### Computed ionisation energy and band gap for films that contain oxygen

The table below lists the calculated ionisation energy and band gap of 16 films that contain oxygen. All values were obtained with PBEsol in CP2K. Before these calculations, the structures had been relaxed with PBE.

<table>
<tr><th>crystal</th><th>crystal structure</th><th>film</th><th>ionisation energy (eV)</th><th>band gap (eV)</th></tr>
<tr><td>In2O3(10-11)</td><td>R-3c</td><td>9.2 Å</td><td>6.68</td><td>0.803</td></tr>
<tr><td>Cu2O(111)</td><td>Pn-3m</td><td>7.5 Å</td><td>5.08</td><td>0.488</td></tr>
<tr><td>HfGeO4(010)</td><td>Cmmm</td><td>13.4 Å</td><td>7.45</td><td>1.180</td></tr>
<tr><td>SiGeO4(010)</td><td>Cc</td><td>13.3 Å</td><td>6.84</td><td>1.244</td></tr>
<tr><td>AlAgO2(11-20)</td><td>R-3m</td><td>4.4 Å</td><td>5.47</td><td>1.407</td></tr>
<tr><td>Ce2ZrO6(10-10)</td><td>P-3m1</td><td>13.2 Å</td><td>5.50</td><td>1.872</td></tr>
<tr><td>LaLuO3(11-20)</td><td>P3m1</td><td>7.5 Å</td><td>4.07</td><td>2.794</td></tr>
<tr><td>RbBiO2(001)</td><td>C2/c</td><td>10.1 Å</td><td>4.36</td><td>2.052</td></tr>
<tr><td>LaCuSeO(100)</td><td>P4/nmm</td><td>6.1 Å</td><td>3.33</td><td>1.018</td></tr>
<tr><td>HfSnO4(010)</td><td>Cmmm</td><td>13.8 Å</td><td>7.42</td><td>1.427</td></tr>
<tr><td>PbSbClO2(100)</td><td>Cmcm</td><td>5.7 Å</td><td>6.41</td><td>1.956</td></tr>
<tr><td>Rb2O(10-11)</td><td>R-3m</td><td>7.3 Å</td><td>1.81</td><td>0.445</td></tr>
<tr><td>Ta2O5(010)</td><td>Cmmm</td><td>19.7 Å</td><td>5.66</td><td>0.888</td></tr>
<tr><td>SiO2(100)</td><td>I4_1/amd</td><td>7.1 Å</td><td>7.47</td><td>4.399</td></tr>
<tr><td>La2LuYO6(11-20)</td><td>P3m1</td><td>7.6 Å</td><td>4.16</td><td>2.858</td></tr>
<tr><td>YNbO4(100)</td><td>P2_1</td><td>15.6 Å</td><td>6.90</td><td>2.808</td></tr>
</table>

The ionisation energy ranges from 1.81 eV for Rb2O(10-11) up to 7.47 eV for SiO2(100). The data give no clear sign that the ionisation energy depends on the band gap in this set.

The band gap of LaLuO3(11-20) (2.794 eV) is close to that of YNbO4(100) (2.808 eV), whereas their ionisation energy is clearly different (4.07 eV and 6.90 eV). The 3 crystals that contain lanthanum have a mean ionisation energy of 3.85 eV, while the others average 5.93 eV.